Computed maximum atomic spin moments for crystals that contain ruthenium

For 18 crystals that contain ruthenium, the table gives the maximum atomic spin moments obtained from WC calculations in SIESTA. Structures used here come from an earlier relaxation with PBEsol. Mean atomic masses in the table follow directly from the formulas and are not results of the calculations.

| crystal | structure | max. spin moment of an atom (μB) | mean atomic mass (u) |
|---|---|---|---|
| SrCaRu2O6 | Imm2 | 1.22 | 43 |
| Ca2ZrRuO6 | I4/m | 1.34 | 37 |
| La2AlRuO6 | P4/mmm | 0.00 | 50 |
| Sr2ZrRuO6 | P4/mmm | 0.94 | 46 |
| TaRuSn2O6 | Fm-3m | 0.35 | 62 |
| Ti2Nb2CoRu3 | Fmmm | 1.40 | 80 |
| Ba2ZrRuO6 | P4/mmm | 1.08 | 56 |
| SrRu2PbO6 | I-42m | 0.97 | 59 |
| LaFe2RuO6 | R3 | 3.52 | 45 |
| Co3Pd2RuSi3 | Amm2 | 0.85 | 64 |
| La2AlRuO6 | Fm-3m | 0.47 | 50 |
| Ti2Nb2Co3Ru | Fmmm | 1.19 | 70 |
| Ru2SnPb3O9 | P4/mmm | 1.10 | 72 |
| SrCaZrRuO6 | I-4 | 1.34 | 42 |
| Ba2TiRuO6 | P4/mmm | 0.49 | 52 |
| Al6Co2Pt2RhRu | I4mm | 0.39 | 73 |
| CaRuO3 | I4/mcm | 0.25 | 38 |
| TiNbCoRu | Imma | 1.26 | 75 |

Between the mean atomic mass and the maximum atomic spin moment, no clear relation can be seen in these results. The 3 crystals that contain aluminium have a mean maximum atomic spin moment of 0.29 μB, the others one of 1.15 μB. The largest maximum atomic spin moment in the table belongs to LaFe2RuO6 (3.52 μB), the smallest to La2AlRuO6 (P4/mmm) (0.00 μB).